### Data on crystals that contain scandium: formation energy and mean nearest-neighbour distance

This table collects calculated formation energy and mean nearest-neighbour distance for 10 crystals that contain scandium, obtained with PET-OMat-S as implemented in UPET 0.3.1.

\begin{tabular}{lrr}
\hline
crystal & formation energy (eV/atom) & mean nearest-neighbour distance (Å) \\
\hline
ScAlCl6 (R-3) & -1.91 & 2.3707 \\
LuScOs4 (P6\_3mc) & -0.39 & 2.7358 \\
Sc2BN3 (P-3m1) & -0.79 & 2.0861 \\
Sc4Te (P-42\_1c) & -0.37 & 2.8955 \\
ScCuTe2 (P3m1) & -0.76 & 2.6670 \\
ScBP2 (P-3m1) & -0.41 & 2.2507 \\
Sc3AlC (Pm-3m) & -0.62 & 2.4425 \\
MgSc (CsCl type) & -0.04 & 3.1149 \\
Y2Sc2AlN5 (I4mm) & -1.59 & 2.1608 \\
Sc3GaN4 (Fmmm) & -1.45 & 2.2038 \\
\hline
\end{tabular}

On the whole, the mean nearest-neighbour distance follows the formation energy, with a higher formation energy usually accompanied by a larger mean nearest-neighbour distance. Compared with ScAlCl6, Sc2BN3 has the higher formation energy (−0.79 eV/atom against −1.91 eV/atom), but its mean nearest-neighbour distance, 2.0861 Å, is smaller than the 2.3707 Å of ScAlCl6. A mean formation energy of −1.37 eV/atom holds for the 3 crystals that contain aluminium, against −0.60 eV/atom for all others. The formation energy ranges from −1.91 eV/atom for ScAlCl6 to −0.04 eV/atom for MgSc.